Minimum direct gap and density of crystals that contain tantalum: calculated values

For 9 crystals that contain tantalum, the minimum direct gap and density were computed at the LDA level with SIESTA. The values are given in the table.

```
crystal     structure  minimum direct gap (eV)  density (g/cm³)
Ta2O5            Pmmn                    2.705             7.79
YTaPb2F12        C222                    4.357             6.89
Ba2YTaF12        C222                    4.694             5.52
Sr2YTaF12        C222                    4.538             5.23
Y2TaNbO8           P2                    3.689             6.83
Ba2TaBiO6        C2/m                    2.396             8.32
Ta2PdBr3N3         Cm                    0.805             8.01
Ca2YTaF12        C222                    4.441             4.85
Ba2TaBiO6         R-3                    2.498             8.26
```

The calculations placed Ba2YTaF12 at the top of the range in minimum direct gap, with 4.694 eV, and Ta2PdBr3N3 at the bottom, with 0.805 eV. The data showed a general tendency for the minimum direct gap to be smaller where the density was higher. One deviation concerned Ba2YTaF12 and Ca2YTaF12. Although Ba2YTaF12 had the higher density, with 5.52 g/cm³ against 4.85 g/cm³, its minimum direct gap (4.694 eV) was larger than that of Ca2YTaF12 (4.441 eV). Along the series Ca2YTaF12 4.441 eV, Sr2YTaF12 4.538 eV, Ba2YTaF12 4.694 eV, in which one element was replaced by the next one down its group, the minimum direct gap rose at every step.